# Table of minimum direct gaps for crystals that contain antimony

This table gives the minimum direct gaps of 8 crystals that contain antimony. The values come from r2SCAN calculations run in the unnamed plane-wave code. Before these calculations, all structures were relaxed with PBE+D3(BJ). No calculation was needed for the mean atomic mass. The formula determines it.

```
crystal    structure  mean atomic mass (u)  minimum direct gap (eV)
BiSbTe2Se        R3m                 133.0                      0.2
Sb4Te3Se3         Pm                 110.7                      0.3
Bi3SbTe6          Cm                 151.4                      0.4
TaSbBr8         P2/m                  94.2                      0.5
Sb2TeSeS        P2/m                  96.4                      0.6
TaSbCl8         P2/m                  58.6                      0.8
TaSbF8          P2/m                  45.5                      2.9
Sb2Br3Cl3         Pm                  73.7                      3.2
```

Among these crystals, the minimum direct gap is largest for Sb2Br3Cl3 (3.2 eV). It is smallest for BiSbTe2Se (0.2 eV). Crystals with a higher mean atomic mass mostly have a smaller minimum direct gap. This is a tendency, and exceptions occur. Bi3SbTe6 and BiSbTe2Se go against this tendency. Bi3SbTe6 has the higher mean atomic mass of the two (151.4 u against 133.0 u). Yet its minimum direct gap is larger (0.4 eV against 0.2 eV). In the series TaSbF8 2.9 eV, TaSbCl8 0.8 eV, TaSbBr8 0.5 eV, only one element changes, moving down its group. The minimum direct gap decreases every time.